Crystals that contain indium: calculated density and mean nearest-neighbour distance

For 14 crystals that contain indium, the density and mean nearest-neighbour distance listed here were calculated with PET-OMAD-S, using UPET 0.3.1. Only the mean atomic mass was not calculated, since it follows directly from the formula.

```
crystal            density (g/cm³)  mean atomic mass (u)  mean nearest-neighbour distance (Å)
In7As2P5 (R3m)                 5.0                  79.2                               2.5606
YAlInP3 (I4mm)                 4.5                  53.9                               2.5751
Li2InPd (F-43m)                6.2                  58.8                               2.7334
InAgSeS (R3m)                  6.8                  83.4                               2.7078
YSc2In2N5 (I4mm)               6.4                  47.8                               2.2581
MgTiIn2N4 (P-6m2)              5.6                  44.7                               2.0726
GaIn5Sb6 (Pm)                  5.7                 114.5                               2.7636
AlIn4SbAs4 (I-4)               5.4                  90.8                               2.5715
CaAlInTe2S2 (C2)               4.0                  71.6                               2.4571
Ga5InN6 (P-3m1)                7.6                  45.6                               2.1339
AlIn3Cu4O8 (P2/m)              6.2                  47.1                               1.8961
Al2In3BN6 (Cm)                 5.7                  41.1                               1.8708
YAlInN3 (I4mm)                 6.3                  45.5                               2.0870
In6As (R-3m)                   5.5                 109.1                               2.6742
```

The mean nearest-neighbour distance ranges from 1.8708 Å for Al2In3BN6 to 2.7636 Å for GaIn5Sb6. Where the mean atomic mass is higher, the mean nearest-neighbour distance is usually larger too. An exception appears with AlIn4SbAs4 and Li2InPd. Although AlIn4SbAs4 has the higher mean atomic mass (90.8 u against 58.8 u), its mean nearest-neighbour distance of 2.5715 Å is smaller than the 2.7334 Å of Li2InPd.